## Films that contain copper and their work function and mean nearest-neighbour distance

The table below lists work function and mean nearest-neighbour distance for 6 films that contain copper. All values were calculated with r2SCAN in the unnamed code.

```json
[
  {"crystal": "Al6Cu3Ir(11-20)", "crystal structure": "–", "film": "8 Å, Al at the surface", "work function (eV)": 4.723, "mean nearest-neighbour distance (Å)": 2.45},
  {"crystal": "Cu5Pt(010)", "crystal structure": "C2/m", "film": "11.8 Å", "work function (eV)": 4.492, "mean nearest-neighbour distance (Å)": 2.53},
  {"crystal": "AlCu(11-20)", "crystal structure": "WC type", "film": "5.5 Å", "work function (eV)": 4.098, "mean nearest-neighbour distance (Å)": 2.47},
  {"crystal": "AlCu2Sn2(0001)", "crystal structure": "–", "film": "13 Å, Al at the surface", "work function (eV)": 4.184, "mean nearest-neighbour distance (Å)": 2.60},
  {"crystal": "Cu3Au(111)", "crystal structure": "Cu3Au type", "film": "10.7 Å", "work function (eV)": 4.902, "mean nearest-neighbour distance (Å)": 2.59},
  {"crystal": "AlNiCu(110)", "crystal structure": "–", "film": "12 Å, Al at the surface", "work function (eV)": 4.851, "mean nearest-neighbour distance (Å)": 2.43}
]
```

For mean nearest-neighbour distance, AlCu2Sn2(0001) is at the top with 2.60 Å. AlNiCu(110) is at the bottom with 2.43 Å. Mean nearest-neighbour distance and work function don't seem to be related here in any clear way.